A table of band gaps for crystals that contain oxygen

For 11 crystals that contain oxygen, the band gaps were calculated with PBE+D3 in GPAW 26.7.0, and the results are collected below. The calculations use crystal structures that had already been relaxed with another method, PBEsol. Unlike the other columns, the mean atomic mass is not calculated but taken from the chemical formula.

<table>
<tr><th>crystal</th><th>structure</th><th>band gap (eV)</th><th>mean atomic mass (u)</th></tr>
<tr><td>Zn3CdO4</td><td>P3m1</td><td>0.19</td><td>46.6</td></tr>
<tr><td>Zn5CdO6</td><td>R3</td><td>0.51</td><td>44.6</td></tr>
<tr><td>Mg2ZnCdO4</td><td>P3m1</td><td>0.95</td><td>36.3</td></tr>
<tr><td>GaInO3</td><td>R-3</td><td>1.68</td><td>46.5</td></tr>
<tr><td>LaLuMgO4</td><td>I4mm</td><td>2.96</td><td>57.5</td></tr>
<tr><td>AlGaO3</td><td>C2/m</td><td>3.27</td><td>28.9</td></tr>
<tr><td>CaCdC2O6</td><td>R-3</td><td>3.61</td><td>27.3</td></tr>
<tr><td>Si3GeO8</td><td>C2/m</td><td>3.92</td><td>23.7</td></tr>
<tr><td>CaZnC2O6</td><td>R-3</td><td>4.05</td><td>22.5</td></tr>
<tr><td>Si2GeO6</td><td>C2</td><td>4.80</td><td>25.0</td></tr>
<tr><td>Si3GeO8</td><td>C2</td><td>4.85</td><td>23.7</td></tr>
</table>

The largest band gap belongs to Si3GeO8 (C2) (4.85 eV) and the smallest to Zn3CdO4 (0.19 eV). On the whole, the mean atomic mass is lower where the band gap is larger, although the rule is not strict.

One exception is LaLuMgO4, which has a larger band gap than Zn5CdO6 (2.96 eV against 0.51 eV) but a higher mean atomic mass (57.5 u against 44.6 u). If we separate the 3 crystals that contain germanium from the rest, their mean band gap is 4.52 eV, compared with 2.15 eV for the rest.